We calculated minimum direct gap and maximum zone-centre phonon frequency without LO shift for 9 crystals that contain lutetium with PBEsol. VASP was used for all runs. The results are listed below.

| crystal | minimum direct gap (eV) | max. phonon at Γ, no LO shift (cm⁻¹) |
|---|---|---|
| Lu2MgTiO6 (P4/mmm) | 2.5 | 850.12 |
| Ba2LuTaO6 (Fm-3m) | 3.3 | 822.78 |
| LaLuAl2O6 (Imm2) | 4.4 | 746.37 |
| Lu2O3 (P6/mmm) | 2.3 | 690.80 |
| LuScO3 (P2_1/m) | 4.1 | 677.28 |
| LuScO3 (R-3c) | 2.9 | 619.68 |
| LuCuBrN (P3m1) | 1.9 | 614.72 |
| LuYO3 (P2_1/m) | 4.4 | 601.81 |
| LuScO3 (P-3m1) | 4.0 | 585.08 |

No clear link between the minimum direct gap and the maximum zone-centre phonon frequency without LO shift is seen here. The mean maximum zone-centre phonon frequency without LO shift is 627.35 cm⁻¹ for crystals that contain scandium, of which there are 3. For the rest it is 721.10 cm⁻¹. The highest maximum zone-centre phonon frequency without LO shift is found for Lu2MgTiO6, with 850.12 cm⁻¹. The lowest is found for LuScO3 (P-3m1), with 585.08 cm⁻¹.